Calculated distance to the site's neighbours and change in volume per atom of point defects in crystals that contain rubidium

The table lists the distance to the site's neighbours and change in volume per atom of 9 point defects in crystals that contain rubidium, calculated with PBE in Quantum ESPRESSO 7.5.

```
crystal	crystal structure	defect	mean distance to neighbours (Å)	change in volume (%)
Rb3Mn2Cl7	I4/mmm	14.3% O	1.84	-7.933
RbLi2H3	P-3m1	12.5% Mg	2.08	0.314
RbAu3Se2	P-3m1	Bi-doped, cell of 36 atoms	2.74	-0.476
Rb2SnBr6	Fm-3m	16.7% Te	2.81	0.438
RbBr	Immm	Ca-doped, +3% biaxial strain in the (110) plane, cell of 32 atoms	3.00	-0.259
RbPb2PBr2	P-6m2	12.5% Se	3.27	-0.270
RbKIBr	P4/mmm	12.5% Ba	3.37	1.885
RbI	rock salt	Se-doped, cell of 32 atoms	3.66	-0.805
Rb	bcc	Na-doped, cell of 32 atoms	4.63	-2.032
```

No clear relation between distance to the site's neighbours and change in volume per atom is evident in this table. Among the crystals listed, Na-doped Rb has the largest distance to the site's neighbours (4.63 Å) and Rb3Mn2Cl7 with 14.3% O the smallest (1.84 Å).